# Surface energy and band gap across films with (001) faces

The table below lists surface energy and band gap for 6 films with (001) faces. All values were calculated with PBEsol in VASP.

| crystal | crystal structure | film | surface energy (J/m²) | band gap (eV) |
|---|---|---|---|---|
| LaNbO4(001) | I4_1/a | 5.7 Å | 0.7 | 4.2 |
| In2O3(001) | C2/c | 10.6 Å | 0.9 | 1.4 |
| TiSiO4(001) | P2/c | 6.7 Å | 1.3 | 1.7 |
| HfGe2(001) | Cmcm | 7.5 Å | 1.4 | 0.0 |
| WMo2Si6(001) | C222 | 19.7 Å | 2.2 | 0.0 |
| FeCo2(001) | I4/mmm | 21.3 Å | 3.1 | 0.0 |

Averaged over the 3 crystals that contain oxygen, the band gap is 2.4 eV. For the rest it is 0.0 eV. Crystals with a larger band gap mostly have a lower surface energy. It is a tendency, not a strict rule. Against this, TiSiO4(001) has a larger band gap than In2O3(001) (1.7 eV against 1.4 eV). Its surface energy, 1.3 J/m², is higher than that of In2O3(001), 0.9 J/m².